Values of maximum shift of a host atom and density of states near the Fermi level were computed with PBE in VASP 6.6.1 for 20 point defects in crystals that contain indium. They are listed below.

| crystal | crystal structure | defect | max. shift of a host atom (Å) | DOS within 0.4 eV of the Fermi level (states/eV per atom) |
|---|---|---|---|---|
| GaIn2Te3 | P-3m1 | N interstitial, cell of 25 atoms | 0.905 | 0.423 |
| In2SbAs | R-3m | In vacancy, cell of 27 atoms | 0.746 | 0.457 |
| GaInAsN | P3m1 | N vacancy, cell of 35 atoms | 0.553 | 0.157 |
| In2PN | R3m | In vacancy (next to 3 N and 1 P), cell of 27 atoms | 0.510 | 0.340 |
| AlInTe2 | R-3m | In interstitial, cell of 29 atoms | 0.496 | 0.297 |
| LiInMo3O8 | P3m1 | O vacancy (next to 1 In, 1 Li and 2 Mo), cell of 25 atoms | 0.418 | 0.042 |
| In2BAs3 | P3m1 | In interstitial, +3% biaxial strain in the (0001) plane, cell of 25 atoms | 0.387 | 0.180 |
| MnIn2FeO6 | P-6m2 | In vacancy, cell of 29 atoms | 0.381 | 0.245 |
| Ga2In2SbAs3 | R3m | In vacancy (site 2 of 2), cell of 31 atoms | 0.310 | 0.280 |
| CaAl2InAs | P3m1 | As-on-Ca antisite, cell of 30 atoms | 0.268 | 0.405 |
| InHg | R-3m | Hg vacancy, cell of 31 atoms | 0.234 | 0.440 |
| Ga3InSb2As2 | Pm | Ga interstitial, cell of 33 atoms | 0.203 | 0.115 |
| InAu2SnSb2 | R3m | Sb vacancy (10-fold site), cell of 23 atoms | 0.198 | 0.436 |
| In | fcc | O interstitial, cell of 28 atoms | 0.166 | 0.464 |
| In4P3N | P-43m | N vacancy, cell of 31 atoms | 0.153 | 0.124 |
| Li2LuIn | Heusler | In-on-Li antisite, cell of 32 atoms | 0.126 | 0.276 |
| InNi3Bi | P-6m2 | Ni-on-In antisite, cell of 30 atoms | 0.110 | 0.862 |
| In2Ni3S2 | R-3m | In vacancy (8-fold site), cell of 27 atoms | 0.063 | 0.500 |
| InAg9SnSb | P4mm | Ag vacancy (next to 8 Ag and 4 Sb), cell of 23 atoms | 0.057 | 0.364 |
| KInSn | half-Heusler | Sn-on-In antisite, cell of 24 atoms | 0.051 | 0.187 |

The density of states near the Fermi level is highest for the Ni-on-In antisite in InNi3Bi (0.862 states/eV per atom) and lowest for the O vacancy in LiInMo3O8 (0.042 states/eV per atom). The values show no clear connection between density of states near the Fermi level and maximum shift of a host atom. The In vacancy in In2SbAs and the O interstitial in In differ little in density of states near the Fermi level (0.457 states/eV per atom against 0.464 states/eV per atom) but clearly in maximum shift of a host atom (0.746 Å against 0.166 Å).